Computed values of the Fermi velocities are given for 19 crystals of two elements. We used WC within ABINIT. The calculations do not produce the mean atomic mass. We obtain it from the formula of each crystal.

| crystal | structure | mean atomic mass (u) | mean Fermi velocity (×10⁵ m/s) |
|---|---|---|---|
| HgPd | P4/mmm | 153.5 | 9.67 |
| AgPt | CsCl type | 151.5 | 3.17 |
| GePb | zinc blende | 139.9 | 8.40 |
| TaP | rock salt | 106.0 | 7.18 |
| AlW | Cmmm | 105.4 | 6.94 |
| YSe | rock salt | 83.9 | 8.54 |
| YGa2 | P6/mmm | 76.1 | 6.45 |
| TiMo | R-3m | 71.9 | 4.14 |
| MgIn | P4/mmm | 69.6 | 12.81 |
| NbP | WC type | 61.9 | 3.15 |
| NbP | P6_3/mmc | 61.9 | 4.31 |
| YS | rock salt | 60.5 | 8.97 |
| PdH | rock salt | 53.7 | 7.70 |
| ZrS2 | fluorite | 51.8 | 3.23 |
| YSi2 | P6/mmm | 48.4 | 6.78 |
| NbAl3 | I4/mmm | 43.5 | 2.95 |
| YB2 | P6/mmm | 36.8 | 6.01 |
| VC | rock salt | 31.5 | 4.72 |
| MgAl | R-3m | 25.6 | 11.80 |

- The Fermi velocity spans from 2.95 ×10⁵ m/s for NbAl3 to 12.81 ×10⁵ m/s for MgIn.
- No systematic dependence of the Fermi velocity on the mean atomic mass appears in these data.
- Consider HgPd and AgPt. Their mean atomic masses are close (153.5 u and 151.5 u). Their Fermi velocities are clearly different (9.67 ×10⁵ m/s and 3.17 ×10⁵ m/s).
- We separate the 3 crystals that contain niobium from the rest. Their mean Fermi velocity is 3.47 ×10⁵ m/s, against 7.28 ×10⁵ m/s for the others.